Below are 9 crystals of space group P3m1 with their formation energy and Fermi velocity. All values were calculated in VASP 6.6.1 at the PBEsol level.

| crystal | formation energy (eV/atom) | mean Fermi velocity (×10⁵ m/s) |
|---|---|---|
| Hg2SbI | -0.087 | 6.835 |
| Hg2BiI | -0.082 | 6.120 |
| GeSn2Pb | 0.168 | 4.133 |
| Nb2CN | -0.418 | 3.673 |
| AgRhRu2 | 0.155 | 3.638 |
| CdCuS2 | -0.322 | 3.625 |
| TiNbN2 | -1.189 | 2.952 |
| NbCrCN | -0.480 | 2.668 |
| NiSiN2 | -0.446 | 2.551 |

Hg2SbI has the highest Fermi velocity, at 6.835 ×10⁵ m/s. NiSiN2 has the lowest, at 2.551 ×10⁵ m/s. The Fermi velocity broadly follows the formation energy: a higher formation energy usually comes with a higher Fermi velocity. Against the trend, GeSn2Pb has a Fermi velocity of 4.133 ×10⁵ m/s, lower than the 6.835 ×10⁵ m/s of Hg2SbI, even though its formation energy of 0.168 eV/atom is higher than the -0.087 eV/atom of Hg2SbI. NiSiN2 and TiNbN2 likewise break the pattern. Although the formation energy of NiSiN2 is higher (-0.446 eV/atom against -1.189 eV/atom), its Fermi velocity is lower (2.551 ×10⁵ m/s against 2.952 ×10⁵ m/s). Averaged over the 4 crystals that contain nitrogen, the Fermi velocity is 2.961 ×10⁵ m/s. The remaining crystals average 4.870 ×10⁵ m/s.